# A table of band gap and ionisation energy for sheets that contain fluorine

The band gap and ionisation energy in this table came from LDA calculations run in SIESTA, one for each of the 6 sheets that contain fluorine.

```
crystal                         form  band gap (eV)  ionisation energy (eV)
InF                     single layer            1.7                   4.784
TlF                     single layer            3.5                   5.897
PbBrF                   single layer            2.8                   7.165
PbClF                   single layer            3.3                   7.258
CdF2     parallel, F over a deeper F            3.3                   8.937
PbF4                    single layer            2.3                  10.632
```

For band gap, the range ran from 1.7 eV for InF up to 3.5 eV for TlF. Between ionisation energy and band gap we found no clear relation in this table.